Below you will find mean nearest-neighbour distance and band gap of 16 crystals that contain silicon. The numbers come from r2SCAN+D3(BJ) calculations run in the unnamed code. The mean atomic mass in the table is not a calculated result. It follows directly from the formula. One caveat: not all of these crystals are known to be makeable, and calculations of this kind do not settle that. Some are paper-only.

| crystal | mean nearest-neighbour distance (Å) | band gap (eV) | mean atomic mass (u) |
|---|---|---|---|
| SiC (zinc blende) | 1.8802 | 1.71 | 20.0 |
| Zn4SiGe3N8 (P1) | 1.8482 | 2.48 | 38.7 |
| SiCN2 (Pmn2_1) | 1.5339 | 1.97 | 17.0 |
| Cd2SiSnO6 (R3) | 1.9121 | 2.38 | 46.8 |
| HfTiSi (R3m) | 2.4959 | 0.00 | 84.8 |
| TiVSi4 (Amm2) | 2.4551 | 0.00 | 35.2 |
| SiO2 (P6_222) | 1.6063 | 6.31 | 20.0 |
| ZrHfSiGeO8 (I-4) | 1.7785 | 4.93 | 41.5 |
| MgSiSe3 (R-3) | 2.4885 | 1.11 | 57.9 |
| SiO2 (P6_3/mmc) | 1.6004 | 6.06 | 20.0 |
| SiSe2 (C222_1) | 2.2778 | 2.26 | 62.0 |
| SiGeO4 (I4_1/a) | 1.6607 | 4.23 | 27.5 |
| Si3CO8 (C2/m) | 1.6478 | 3.67 | 18.7 |
| Y2Si2O7 (P2_1/m) | 1.7224 | 6.03 | 31.5 |
| Si2Sn (Cm) | 2.4291 | 0.00 | 58.3 |
| ZnIn2SiO6 (I4/m) | 1.8615 | 1.24 | 41.9 |

If we split the table, the 8 crystals that contain oxygen come to 4.36 eV on average for band gap, and the remaining ones to 1.19 eV. In most cases a larger band gap goes along with a smaller mean nearest-neighbour distance. The trend breaks for ZrHfSiGeO8 and SiCN2. With 4.93 eV against 1.97 eV, the band gap of ZrHfSiGeO8 is larger, while its mean nearest-neighbour distance of 1.7785 Å is larger than the 1.5339 Å of SiCN2.